**Minimum direct gaps of crystals of space group P3m1, calculated values**

Using GPAW at the HSE06@PBE level, I obtained the minimum direct gaps of 9 crystals of space group P3m1, as listed below. All structures were first relaxed with PBEsol, and I used them as they were. I did not calculate the mean atomic mass. It is fixed by the chemical formula alone.

```
crystal      minimum direct gap (eV)  mean atomic mass (u)
Al4AsP3                         2.80                  34.5
Zn4SeS3                         2.73                  54.6
Zn3Cd2HgS6                      1.71                  67.8
Zn2CdSe2S                       2.22                  72.2
CaMg2BiAs                       1.20                  74.5
Al3GaSb4                        1.07                  79.7
Zn3Cd2HgSe6                     1.06                  91.3
ZnCdSnTe3                       1.58                 113.2
Zn3Cd2HgTe6                     1.17                 115.6
```

In most cases, the crystal with the larger minimum direct gap has the lower mean atomic mass. I note an exception in ZnCdSnTe3 and Al3GaSb4: ZnCdSnTe3 has the larger minimum direct gap (1.58 eV, against 1.07 eV for Al3GaSb4), while its mean atomic mass of 113.2 u is higher than the 79.7 u of Al3GaSb4.